# Point defects in crystals that contain titanium: substitution energy, density of states near the Fermi level and distance to the site's neighbours

The table below lists substitution energy, density of states near the Fermi level and distance to the site's neighbours for 11 point defects in crystals that contain titanium, all calculated with PBE in the unnamed plane-wave code.

```
crystal      crystal structure                      defect  substitution energy (eV)  DOS within 0.4 eV of the Fermi level (states/eV per atom)  mean distance to neighbours (Å)
HfTiSi4                   Amm2  Zr-doped, cell of 54 atoms                    -0.291                                                      0.280                           2.7940
TiCoNiSi6                 P3m1  Ge-doped, cell of 36 atoms                     0.617                                                      0.302                           2.6187
Ti3WC4                    R-3m  Ta-doped, cell of 32 atoms                     0.158                                                      0.306                           2.1898
ZrTi3N4                   Cmmm  Mo-doped, cell of 32 atoms                     2.583                                                      0.414                           2.2104
ZrTiInN                  P-6m2  Cd-doped, cell of 32 atoms                     0.198                                                      0.486                           3.1049
TiAu4                     I4/m  Mo-doped, cell of 30 atoms                     2.801                                                      0.598                           2.9043
Ti6TaVC4                    Cm  Hf-doped, cell of 24 atoms                     0.218                                                      0.651                           2.2346
Ti3Co2NiSi3               Amm2  Hf-doped, cell of 36 atoms                     0.119                                                      0.755                           2.8662
Ti2AlGa                   Pmmm  Hg-doped, cell of 32 atoms                     0.807                                                      0.820                           2.8895
Ti5Nb                   P6/mmm  Hf-doped, cell of 36 atoms                     0.064                                                      1.324                           3.0371
TiNbCo4                  F-43m  Ru-doped, cell of 24 atoms                     0.194                                                      1.511                           2.4282
```

In this table, distance to the site's neighbours and substitution energy don't appear to be related in any clear way.